The table below lists the band gap and volume per atom of 19 crystals of space group Cm. I calculated all values with rev-vdW-DF2 in VASP.

```
crystal        band gap (eV)  volume per atom (Å³)
Sc3AlB2N6                1.7                 12.25
Sn7PbO8                  1.2                 18.10
ZnPb3O4                  0.8                 18.85
GaB4As2N3                0.5                 13.49
Sn8Te5S3                 0.5                 29.88
Sn3Se4S2                 0.5                 25.15
AlIn3Se4                 0.5                 28.59
Bi2Sb2TeSe3S2            0.4                 28.12
ZnSn7Se8                 0.3                 26.90
Bi2Te2S                  0.3                 31.71
Bi5SbTe9                 0.3                 34.65
Ga3AsSeS2                0.2                 23.29
ZrSnS4                   0.0                 23.06
TiPtTe2Se2               0.0                 23.77
CuGeSn2O4                0.0                 14.98
AlGa2Sb3As4P2            0.0                 24.33
Al3AsSeS2                0.0                 20.69
TaNbS4                   0.0                 19.25
InBiTe3                  0.0                 33.07
```

Volume per atom does not follow band gap here in any way I can make out. The 4 crystals that contain bismuth have a mean volume per atom of 31.89 Å³. For the others the mean is 21.51 Å³. The largest volume per atom in the table belongs to Bi5SbTe9 (34.65 Å³), the smallest to Sc3AlB2N6 (12.25 Å³).